**Calculated effective hole mass and Poisson's ratio for crystals that contain zirconium**

This table collects calculated effective hole mass and Poisson's ratio for 18 crystals that contain zirconium, obtained with PBEsol in VASP 6.6.1. The mean atomic mass in the table is not a calculated result but follows directly from the formula.

\begin{tabular}{lrrr}
\hline
crystal & hole mass (mₑ) & Poisson's ratio & mean atomic mass (u) \\
\hline
ZrTiPb2O6 (Fm-3m) & 0.440 & 0.436 & 64.9 \\
ZrHfGe2O8 (Cm) & 2.655 & 0.355 & 45.2 \\
Zr3Si3N8 (R-3m) & 0.631 & 0.340 & 33.6 \\
MgZrInIr (F-43m) & 0.560 & 0.335 & 105.6 \\
ZrCdO3 (R3c) & 2.260 & 0.331 & 50.3 \\
ZrSnO3 (cubic perovskite) & 0.373 & 0.303 & 51.6 \\
ZrHfTiSiO8 (Imm2) & 1.784 & 0.301 & 39.5 \\
ZrHf2SnO8 (Pmmm) & 1.796 & 0.300 & 57.9 \\
ZrHf3O8 (P2/m) & 1.944 & 0.300 & 62.9 \\
La2ZrPbO6 (R-3) & 0.872 & 0.297 & 67.2 \\
Zr2GeSnO8 (Cmm2) & 1.854 & 0.296 & 41.8 \\
Ca2ZrSnS6 (P2\_1/c) & 0.556 & 0.295 & 48.2 \\
ZrSi4C5 (I-4) & 1.305 & 0.288 & 26.4 \\
ZrSnSe2S2 (P-4) & 1.047 & 0.284 & 72.0 \\
BaSrZrTiO6 (Pmm2) & 1.312 & 0.256 & 46.0 \\
Zr3HfNi4Sn4 (P-43m) & 0.604 & 0.253 & 96.8 \\
ZrHf3Ni4Sn4 (P-43m) & 0.570 & 0.251 & 111.4 \\
ZrSi5N8 (R-3m) & 0.630 & 0.216 & 24.6 \\
\hline
\end{tabular}

For these crystals, knowing the effective hole mass says little about the Poisson's ratio. Although Zr3Si3N8 and ZrSi5N8 are close in effective hole mass (0.631 mₑ against 0.630 mₑ), their Poisson's ratios are clearly apart: 0.340 for Zr3Si3N8 and 0.216 for ZrSi5N8. Among these crystals, the Poisson's ratio is highest for ZrTiPb2O6 (0.436) and lowest for ZrSi5N8 (0.216).